Films that contain indium: ionisation energy, minimum direct gap and electron affinity

The table lists the ionisation energy, minimum direct gap and electron affinity of 21 films that contain indium. All values were calculated with PBEsol+D3(BJ) in GPAW. Before these calculations, all structures had been relaxed with PBEsol.

```json
[
  {"crystal": "Sr2InPO6(110)", "crystal structure": "Fm-3m", "film": "10.9 Å", "ionisation energy (eV)": 5.26, "minimum direct gap (eV)": 0.282, "electron affinity (eV)": 4.98},
  {"crystal": "InAgSe2(100)", "crystal structure": "P4/nmm", "film": "7.9 Å", "ionisation energy (eV)": 4.65, "minimum direct gap (eV)": 0.351, "electron affinity (eV)": 4.48},
  {"crystal": "InCuSe2(110)", "crystal structure": "I-42d", "film": "8.2 Å", "ionisation energy (eV)": 5.05, "minimum direct gap (eV)": 0.656, "electron affinity (eV)": 4.39},
  {"crystal": "In3SbAsP(010)", "crystal structure": "Imm2", "film": "8.7 Å", "ionisation energy (eV)": 4.63, "minimum direct gap (eV)": 0.725, "electron affinity (eV)": 3.91},
  {"crystal": "In2TeC(11-20)", "crystal structure": "R3m", "film": "7.9 Å", "ionisation energy (eV)": 4.76, "minimum direct gap (eV)": 0.767, "electron affinity (eV)": 4.06},
  {"crystal": "In20As3P15N2(11-20)", "crystal structure": "–", "film": "10 Å, N at the surface", "ionisation energy (eV)": 5.05, "minimum direct gap (eV)": 0.823, "electron affinity (eV)": 4.23},
  {"crystal": "Al2In2BAs5(010)", "crystal structure": "Cm", "film": "7.9 Å", "ionisation energy (eV)": 5.18, "minimum direct gap (eV)": 0.841, "electron affinity (eV)": 4.34},
  {"crystal": "InAs(110)", "crystal structure": "zinc blende", "film": "6.5 Å", "ionisation energy (eV)": 4.86, "minimum direct gap (eV)": 0.954, "electron affinity (eV)": 4.48},
  {"crystal": "In20Sb2As3P15(11-20)", "crystal structure": "–", "film": "10 Å, Sb at the surface", "ionisation energy (eV)": 4.96, "minimum direct gap (eV)": 1.035, "electron affinity (eV)": 4.04},
  {"crystal": "In4AsP3(11-20)", "crystal structure": "–", "film": "10 Å, As at the surface", "ionisation energy (eV)": 5.05, "minimum direct gap (eV)": 1.050, "electron affinity (eV)": 4.09},
  {"crystal": "Al3InAs4(010)", "crystal structure": "Cm", "film": "10.2 Å", "ionisation energy (eV)": 5.25, "minimum direct gap (eV)": 1.113, "electron affinity (eV)": 4.49},
  {"crystal": "AlIn2SbP2(100)", "crystal structure": "Imm2", "film": "8.4 Å", "ionisation energy (eV)": 4.88, "minimum direct gap (eV)": 1.120, "electron affinity (eV)": 3.92},
  {"crystal": "Ga2InAsP2(010)", "crystal structure": "Imm2", "film": "8.0 Å", "ionisation energy (eV)": 4.97, "minimum direct gap (eV)": 1.154, "electron affinity (eV)": 4.17},
  {"crystal": "In2O3(0001)", "crystal structure": "R-3c", "film": "4.9 Å", "ionisation energy (eV)": 5.65, "minimum direct gap (eV)": 1.215, "electron affinity (eV)": 4.44},
  {"crystal": "InSe(001)", "crystal structure": "Pnnm", "film": "4.1 Å", "ionisation energy (eV)": 5.38, "minimum direct gap (eV)": 1.295, "electron affinity (eV)": 4.20},
  {"crystal": "GaInO3(10-10)", "crystal structure": "P6_3/mmc", "film": "5.8 Å", "ionisation energy (eV)": 6.42, "minimum direct gap (eV)": 1.340, "electron affinity (eV)": 5.11},
  {"crystal": "In2SbP(11-20)", "crystal structure": "R3m", "film": "4.4 Å", "ionisation energy (eV)": 5.01, "minimum direct gap (eV)": 1.702, "electron affinity (eV)": 3.47},
  {"crystal": "GaInP2(11-20)", "crystal structure": "P3m1", "film": "8.0 Å", "ionisation energy (eV)": 5.41, "minimum direct gap (eV)": 1.856, "electron affinity (eV)": 3.72},
  {"crystal": "LiInSe2(110)", "crystal structure": "I-42d", "film": "8.4 Å", "ionisation energy (eV)": 5.85, "minimum direct gap (eV)": 1.868, "electron affinity (eV)": 3.98},
  {"crystal": "In2PN(11-20)", "crystal structure": "P3m1", "film": "3.8 Å", "ionisation energy (eV)": 5.28, "minimum direct gap (eV)": 1.879, "electron affinity (eV)": 3.50},
  {"crystal": "Ga3InO6(100)", "crystal structure": "–", "film": "12 Å, In at the surface", "ionisation energy (eV)": 6.74, "minimum direct gap (eV)": 2.127, "electron affinity (eV)": 4.62}
]
```

A trend links the two properties. When the minimum direct gap is larger, the ionisation energy is usually higher as well. An exception is AlIn2SbP2(100). Its minimum direct gap of 1.120 eV is larger than the 0.282 eV of Sr2InPO6(110). Its ionisation energy of 4.88 eV is lower than the 5.26 eV of Sr2InPO6(110).